Computed volume per atom, density and elastic constant C13, crystals that contain copper

Included here are 8 crystals that contain copper, each with its volume per atom, density and elastic constant C13. The calculations were carried out in GPAW at the PBE+D3(BJ) level.

```
crystal  structure  volume per atom (Å³)  density (g/cm³)  C13 (GPa)
CuH       wurtzite                   7.7            6.927        103
CuCl      wurtzite                  19.2            4.285         51
GaCuS2      P4/mmm                  15.5            5.281         71
CuAsPCl       P3m1                  18.3            4.661         33
CuI       wurtzite                  27.0            5.850         32
CuBr      wurtzite                  22.5            5.303         41
CuBr2       P4/mmm                  29.8            4.152         -1
CuI2        P4/mmm                  37.6            4.668          0
```

The values of elastic constant C13 span from -1 GPa (CuBr2) up to 103 GPa (CuH). In most cases, the entries with a higher elastic constant C13 are those with a smaller volume per atom. One counter-example is CuCl, whose elastic constant C13 of 51 GPa is higher than the 33 GPa of CuAsPCl. Even so, its volume per atom is larger, at 19.2 Å³ compared with 18.3 Å³.